### Calculated distance to the site's neighbours and change in volume per atom for point defects in crystals that contain arsenic

Below are the distance to the site's neighbours and change in volume per atom of 9 point defects in crystals that contain arsenic. The calculations used PBEsol as implemented in the unnamed plane-wave code.

| crystal | crystal structure | defect | mean distance to neighbours (Å) | change in volume (%) |
|---|---|---|---|---|
| AlGaSbAs | Pmm2 | C-doped, cell of 32 atoms | 2.021 | -4.03 |
| InHgAsSe | R3m | Cd-doped, cell of 28 atoms | 2.610 | -0.34 |
| AlAs | NiAs type | Zn-doped, cell of 36 atoms | 2.635 | 0.01 |
| Al3Ga2InAs3P3 | Cm | S-doped, cell of 36 atoms | 2.493 | 0.21 |
| Al6SbAs5 | P3m1 | Ti-doped, cell of 48 atoms | 2.497 | 0.32 |
| Al4Ga4As5P3 | Pm | S-doped, cell of 32 atoms | 2.449 | 0.46 |
| Al2AsP | Cm | Sn-doped, cell of 72 atoms | 2.611 | 0.72 |
| CdGeAs2 | I-42d | In-doped, cell of 40 atoms | 2.656 | 0.92 |
| GaIn2AsN2 | Imm2 | Si-doped, cell of 30 atoms | 2.459 | 3.35 |

In-doped CdGeAs2 has the largest distance to the site's neighbours in the table, 2.656 Å, and C-doped AlGaSbAs has the smallest distance to the site's neighbours, 2.021 Å. In this table the change in volume per atom and the distance to the site's neighbours show no clear relation.